Crystals of space group F-43m and their elastic constant C44, transverse speed of sound, longitudinal speed of sound and elastic constant C12

Each row of the table is one of 9 crystals of space group F-43m. The columns give the elastic constant C44, transverse speed of sound, longitudinal speed of sound and elastic constant C12 from MACE-MPA-0 calculations. MACE 0.3.16 was used for all of them.

| crystal | C44 (GPa) | transverse speed of sound (km/s) | longitudinal speed of sound (km/s) | C12 (GPa) |
|---|---|---|---|---|
| LuZnAlPd | 14.55 | 1.25 | 3.7 | 94.95 |
| BaHfAl4 | 36.90 | 2.54 | 4.7 | 51.44 |
| Ga4CdCuO8 | 70.61 | 2.86 | 5.9 | 126.77 |
| ZnCr4FeS8 | 39.61 | 2.89 | 5.3 | 51.55 |
| MgZnIn4O8 | 68.18 | 3.01 | 5.8 | 102.76 |
| BaSrHfTaO6 | 61.32 | 3.07 | 5.7 | 87.02 |
| Si8Ge7C | 47.36 | 3.09 | 5.5 | 51.28 |
| FeNi4CuS8 | 44.99 | 3.16 | 6.0 | 74.67 |
| MnAlNiSi | 88.38 | 3.19 | 6.1 | 118.20 |

A higher longitudinal speed of sound usually means a higher elastic constant C44 in this table. The link is a tendency, not an exact one. FeNi4CuS8 and MgZnIn4O8 do not fit the tendency. FeNi4CuS8 has a higher longitudinal speed of sound (6.0 km/s, against 5.8 km/s for MgZnIn4O8). Its elastic constant C44 is lower all the same (44.99 GPa, against 68.18 GPa). Split the table into two groups. The 3 crystals that contain aluminium average 4.8 km/s in longitudinal speed of sound. The rest average 5.7 km/s.